Scope: 18 crystals of two elements. Quantities: maximum zone-centre phonon frequency without LO shift, formation energy and minimum optical phonon frequency. All were calculated with PBEsol in VASP.

| crystal | structure | max. phonon at Γ, no LO shift (cm⁻¹) | formation energy (eV/atom) | min. optical phonon at Γ (cm⁻¹) |
|---|---|---|---|---|
| MgAl3 | Cmmm | 327.9 | 0.0102 | 114.2 |
| MgN2 | I4/mmm | 1505.6 | 0.1048 | 184.8 |
| TaRh3 | Cu3Au type | 228.0 | -0.6203 | 131.2 |
| Zr2Fe | I4/mcm | 254.3 | -0.1836 | 70.2 |
| Hf2Si | I4/mcm | 355.2 | -0.7991 | 108.2 |
| LaBi3 | Cu3Au type | 103.0 | -0.6176 | 74.4 |
| Al2Ir | I4/mmm | 448.8 | -0.7009 | 206.6 |
| Ta3Ni | Cu3Au type | 194.6 | 0.0881 | 109.2 |
| NbNi3 | P6_3/mmc | 270.8 | -0.3181 | 115.8 |
| ZrCd2 | I4/mmm | 156.6 | -0.1513 | 96.0 |
| BeO | wurtzite | 871.5 | -2.8456 | 323.7 |
| AgMo | WC type | 201.7 | 0.4949 | 96.0 |
| Sn5C3 | P-43m | 475.1 | 0.9494 | 69.0 |
| CdAu3 | Fm-3m | 136.3 | -0.0959 | 84.0 |
| GaPt3 | Cu3Au type | 197.9 | -0.4539 | 94.4 |
| HgPb | WC type | 90.3 | 0.0004 | 24.5 |
| NaP | P4/mmm | 285.4 | -0.0742 | 177.9 |
| MgAu2 | cubic Laves | 238.6 | -0.3259 | -34.8 |

The formation energy of Sn5C3 is the highest in the set (0.9494 eV/atom). The formation energy of BeO is the lowest (-2.8456 eV/atom). The minimum optical phonon frequency does not follow the formation energy in any clear way in this set. Read negative values as imaginary frequencies. Any such value means this form of the structure is not stable.